### Calculated gap between filled and empty levels and maximum atomic spin moment of point defects in crystals that contain hafnium

The table lists 13 point defects in crystals that contain hafnium with their gap between filled and empty levels and maximum atomic spin moment. All values come from r2SCAN+D3(BJ) calculations run in the unnamed code. The atoms were not relaxed in these runs. That step had been done before, with r2SCAN.

<table>
<tr><th>crystal</th><th>crystal structure</th><th>defect</th><th>gap between filled and empty levels (eV)</th><th>max. spin moment of an atom (μB)</th></tr>
<tr><td>Zr3HfO8</td><td>I-42m</td><td>Y-doped, cell of 48 atoms</td><td>0.000</td><td>0.06</td></tr>
<tr><td>HfSn3S8</td><td>R-3m</td><td>middle pair of P dopants, cell of 48 atoms</td><td>0.522</td><td>0.38</td></tr>
<tr><td>Hf3Ti3N4O6</td><td>Amm2</td><td>8.33% Cl</td><td>0.329</td><td>0.42</td></tr>
<tr><td>Hf3SiO8</td><td>Immm</td><td>Nb-doped, cell of 48 atoms</td><td>0.457</td><td>0.46</td></tr>
<tr><td>HfO2</td><td>P2_1/c</td><td>Cd-doped, cell of 24 atoms</td><td>0.030</td><td>0.48</td></tr>
<tr><td>ZrHf2TiO8</td><td>I-4</td><td>Nb-doped, cell of 24 atoms</td><td>0.977</td><td>0.53</td></tr>
<tr><td>ScHfTaO6</td><td>P4_2nm</td><td>Sc vacancy, cell of 35 atoms</td><td>0.000</td><td>0.54</td></tr>
<tr><td>ZrHfO4</td><td>I-4m2</td><td>Zr vacancy, cell of 29 atoms</td><td>0.966</td><td>0.67</td></tr>
<tr><td>SrHfO3</td><td>Pnma</td><td>Hf vacancy, cell of 39 atoms</td><td>0.000</td><td>0.68</td></tr>
<tr><td>Hf2TiVO8</td><td>Cm</td><td>V-on-Hf antisite (site 2 of 2), cell of 36 atoms</td><td>0.729</td><td>0.80</td></tr>
<tr><td>ZrHfSi2O8</td><td>I-4m2</td><td>Si vacancy (site 2 of 2), cell of 35 atoms</td><td>0.083</td><td>0.83</td></tr>
<tr><td>Zr2HfTiO8</td><td>I-42m</td><td>V-doped, cell of 60 atoms</td><td>1.350</td><td>0.93</td></tr>
<tr><td>HfTi2VO8</td><td>Pm</td><td>O vacancy (site 4 of 8), cell of 23 atoms</td><td>0.064</td><td>1.31</td></tr>
</table>

Does the maximum atomic spin moment follow the gap between filled and empty levels? In this table, not in any clear way. Now split the table. 5 crystals contain titanium. Their mean gap between filled and empty levels is 0.690 eV. The others average 0.257 eV.